## Crystals that contain nickel compared by density of states near the Fermi level and volume per atom

Calculations with WC, run in SIESTA, supplied the density of states near the Fermi level and volume per atom of the 12 crystals that contain nickel collected in the table below. The mean atomic mass listed in the table is not a result of the calculations. It follows directly from the chemical formula.

| crystal | structure | mean atomic mass (u) | DOS within 0.2 eV of the Fermi level (states/eV per atom) | volume per atom (Å³) |
|---|---|---|---|---|
| Ni2AsBr | P-6m2 | 68 | 0.59 | 15.487 |
| NiCu4AgSn2 | R3m | 82 | 0.31 | 14.405 |
| Al3FeNi3Ag | P4mm | 53 | 0.63 | 12.230 |
| In3Ni2Pd | Cmmm | 95 | 0.50 | 18.149 |
| Ni3S2 | R32 | 48 | 0.38 | 12.851 |
| NiPdGe4 | R-3m | 76 | 0.39 | 16.876 |
| NiRu2Mo | P2/m | 89 | 1.19 | 13.446 |
| Ti2Ni | antifluorite | 51 | 1.74 | 16.041 |
| Fe3Co2Ni | P4/mmm | 57 | 1.02 | 11.112 |
| Ni3Ag3Sn2 | Pm | 92 | 0.50 | 15.613 |
| Fe3NiPt2 | P4/mmm | 103 | 1.03 | 12.980 |
| InNiAuSn | P3m1 | 122 | 0.52 | 19.253 |

The density of states near the Fermi level and the volume per atom show no clear connection in this table. NiCu4AgSn2 has the lowest density of states near the Fermi level in the table (0.31 states/eV per atom), and Ti2Ni the highest (1.74 states/eV per atom).